For 8 point defects in crystals that contain aluminium, the table gives the maximum shift of a host atom, defect formation energy and outward shift of the neighbours as calculated with SevenNet-l3i5 in SevenNet.

```
crystal     crystal structure                                                     defect  max. shift of a host atom (Å)  defect formation energy (eV)  mean outward shift of neighbours (Å)
Al3Ga2InN6               P3m1                 Ga vacancy (site 1 of 2), cell of 35 atoms                          0.340                         6.810                                  0.31
Al2GaInO6                  R3                 Al vacancy (site 1 of 2), cell of 39 atoms                          0.372                        11.061                                  0.25
Sc2AlGaO6                  R3                               Al vacancy, cell of 39 atoms                          0.248                        10.694                                  0.22
GaAlN2                   P3m1          Ga-on-Al antisite (site 1 of 2), cell of 32 atoms                          0.060                         1.880                                  0.05
AlGa2As2P                  Pm  P-on-Al antisite (next to 1 As and 3 P), cell of 24 atoms                          0.077                         2.425                                  0.03
TiAlWC                  P-6m2        Al vacancy (next to 6 Al and 6 W), cell of 31 atoms                          0.034                         1.978                                  0.01
Al2AsP                   P3m1                         P-on-As antisite, cell of 36 atoms                          0.082                        -0.279                                 -0.07
AlIn3O6                    R3          Al-on-In antisite (site 1 of 3), cell of 40 atoms                          0.232                        -2.702                                 -0.18
```

At the extremes of outward shift of the neighbours stand the Ga vacancy in Al3Ga2InN6 with 0.31 Å and the Al-on-In antisite in AlIn3O6 with -0.18 Å. On the whole, the outward shift of the neighbours rises with the defect formation energy, though not in every case. A counterexample is the Al vacancy in Al2GaInO6, whose defect formation energy of 11.061 eV is higher than the 6.810 eV of the Ga vacancy in Al3Ga2InN6, while its outward shift of the neighbours, 0.25 Å, is smaller than the 0.31 Å found for the Ga vacancy in Al3Ga2InN6. Averaged over the 5 crystals that contain gallium, the outward shift of the neighbours is 0.17 Å, against -0.08 Å for the rest. Defect energies are given for neutral defects, with atoms exchanged with the pure elements.